Calculations with MACE-MPA-0+D3(BJ), run in MACE, provide the formation energy, shear modulus and bulk modulus of the 11 crystals of space group R3m listed below.

| crystal | formation energy (eV/atom) | shear modulus (GPa) | bulk modulus (GPa) |
|---|---|---|---|
| MgGeN2 | -0.55 | 65.1 | 131 |
| InAgPt3O8 | -0.78 | 30.4 | 120 |
| ZnGeN2 | -0.16 | 75.0 | 153 |
| ScInN2 | -0.88 | 42.8 | 128 |
| BiAsTe2S | -0.18 | 12.6 | 17 |
| Al2TeSe | -0.45 | 16.2 | 30 |
| CaZnO2 | -2.22 | 19.7 | 97 |
| Sc2Te2Se | -1.33 | 21.3 | 27 |
| ZnSnO3 | -1.61 | 37.2 | 163 |
| MnCdSe2 | -0.51 | 10.6 | 44 |
| MgZnSe2 | -0.96 | 20.5 | 56 |

As a rule, those crystals whose shear modulus is higher also have a bulk modulus that is higher. Not every pair follows the trend. MgGeN2, whose shear modulus is higher than that of ZnSnO3 (65.1 GPa versus 37.2 GPa), has a bulk modulus of 131 GPa, which is lower than the 163 GPa found for ZnSnO3. Averaged over the 3 crystals that contain nitrogen, the shear modulus is 61.0 GPa. For the remaining crystals the average is 21.1 GPa.